Calculated maximum atomic spin moment and density of states near the Fermi level for crystals of three elements

The table lists maximum atomic spin moment and density of states near the Fermi level for 20 crystals of three elements, calculated with LDA (VWN) in FLEUR MaX-R8.1. Before these calculations, the structures were relaxed with PBE.

```
crystal            max. spin moment of an atom (μB)  DOS within 0.2 eV of the Fermi level (states/eV per atom)
Co3NiPt4 (Im-3m)                                2.0                                                      1.926
Mn3AsC (Pm-3m)                                  0.9                                                      0.989
Fe2NiRu (P4/mmm)                                2.5                                                      1.830
Co2NiRh (P3m1)                                  1.7                                                      1.241
GdV2Ge2 (I4/mmm)                                7.0                                                      0.445
GdScSb4 (Amm2)                                  6.9                                                      0.648
NiPt2Rh (P3m1)                                  0.8                                                      1.840
NbVO4 (Cmmm)                                    1.4                                                      0.628
CrWN2 (P3m1)                                    1.5                                                      0.505
AlCo4Si (P-6m2)                                 0.0                                                      1.425
Mn3GeC (Pm-3m)                                  0.9                                                      0.695
HfVGe2 (R-3m)                                   0.0                                                      0.798
Fe3HgC (Pm-3m)                                  1.5                                                      1.155
MnCo2Au (Pmm2)                                  3.3                                                      0.931
MnNi2Ge (Heusler)                               3.3                                                      0.707
GdHf2Ge2 (I4/mmm)                               6.9                                                      0.941
FeCoNi (P3m1)                                   2.6                                                      1.069
Al3Co2Ni (P-3m1)                                0.3                                                      0.693
Fe2CoNi (R3m)                                   2.5                                                      1.346
Mn2FeCo (F-43m)                                 2.5                                                      1.313
```

The 3 crystals that contain gadolinium have a mean maximum atomic spin moment of 6.9 μB. The others average 1.6 μB. We see no clear relation between the maximum atomic spin moment and the density of states near the Fermi level here.